Calculated distance to the site's neighbours and change in volume per atom for manganese-doped crystals

Below are 13 manganese-doped crystals with their distance to the site's neighbours and change in volume per atom. All values were calculated with PBE using the unnamed code.

```
crystal	crystal structure	defect	mean distance to neighbours (Å)	change in volume (%)
NbFeO4	I-4m2	Mn-doped, cell of 48 atoms	2.0378	0.0
TiTaO4	I4_1md	Mn-doped, cell of 36 atoms	2.1336	0.4
Li2PNO6	R32	Mn-doped, cell of 40 atoms	2.2014	0.0
CoWP	Pnma	Mn-doped, cell of 24 atoms	2.2613	0.1
NbCr2	cubic Laves	Mn-doped, cell of 24 atoms	2.4478	-0.4
Al4Co3Ni	Im-3m	Mn-doped, cell of 32 atoms	2.4594	-0.1
Si3Ge10Sn3	Imm2	Mn-doped, cell of 32 atoms	2.4762	-1.6
GeSn	wurtzite	Mn-doped, cell of 36 atoms	2.4962	-1.4
TiVSi4	Amm2	Mn-doped, cell of 36 atoms	2.5753	-0.3
NbAl10Mo	R-3	Mn-doped, cell of 48 atoms	2.7814	-0.6
ScAuSn	half-Heusler	Mn-doped, cell of 24 atoms	2.8065	-0.4
TaFe2	P6_3/mmc	Mn-doped, cell of 36 atoms	2.8160	-0.4
TiNbSiGe	Cm	Mn-doped, cell of 32 atoms	2.8242	-0.7
```

Values of distance to the site's neighbours range from 2.0378 Å for Mn-doped NbFeO4 to 2.8242 Å for Mn-doped TiNbSiGe. As a tendency, a larger change in volume per atom goes with a smaller distance to the site's neighbours.

Compare Mn-doped TaFe2 with Mn-doped Si3Ge10Sn3: the change in volume per atom is -0.4 % against -1.6 %, so larger for Mn-doped TaFe2, while the distance to the site's neighbours of Mn-doped TaFe2 is larger, 2.8160 Å against 2.4762 Å. Averaged over the 3 crystals that contain oxygen, the distance to the site's neighbours is 2.1243 Å. The remaining crystals average 2.5944 Å.